## The Fermi velocity and density of states near the Fermi level of crystals that contain titanium

We calculate the Fermi velocity and density of states near the Fermi level of 10 crystals that contain titanium with PBEsol, using PySCF 2.15.1, and collect the values in the table below. A relaxation with PBE provides the crystal structures used here.

```
crystal	structure	mean Fermi velocity (×10⁵ m/s)	DOS within 0.2 eV of the Fermi level (states/eV per atom)
TiNi	CsCl type	3.44	1.37
TiFe	CsCl type	4.47	0.29
TiS	rock salt	5.46	1.02
TiNi	P4/mmm	3.23	1.39
TiCo	CsCl type	3.11	1.41
TiS	zinc blende	2.66	1.32
ZrTiN2	P-6m2	4.20	0.28
TiOs	CsCl type	7.38	0.19
TiRu	CsCl type	7.27	0.24
TiS	NiAs type	2.73	0.61
```

Crystals with a higher density of states near the Fermi level tend to have a lower Fermi velocity, though the relation is not strict. TiNi (CsCl type) and TiS (NiAs type) go against this tendency: TiNi (CsCl type) has the higher density of states near the Fermi level (1.37 states/eV per atom against 0.61 states/eV per atom), yet its Fermi velocity is higher (3.44 ×10⁵ m/s against 2.73 ×10⁵ m/s). Another exception appears with TiS (rock salt) and ZrTiN2. The density of states near the Fermi level of TiS (rock salt) is higher, 1.02 states/eV per atom compared with 0.28 states/eV per atom for ZrTiN2, but its Fermi velocity (5.46 ×10⁵ m/s) is higher than that of ZrTiN2 (4.20 ×10⁵ m/s).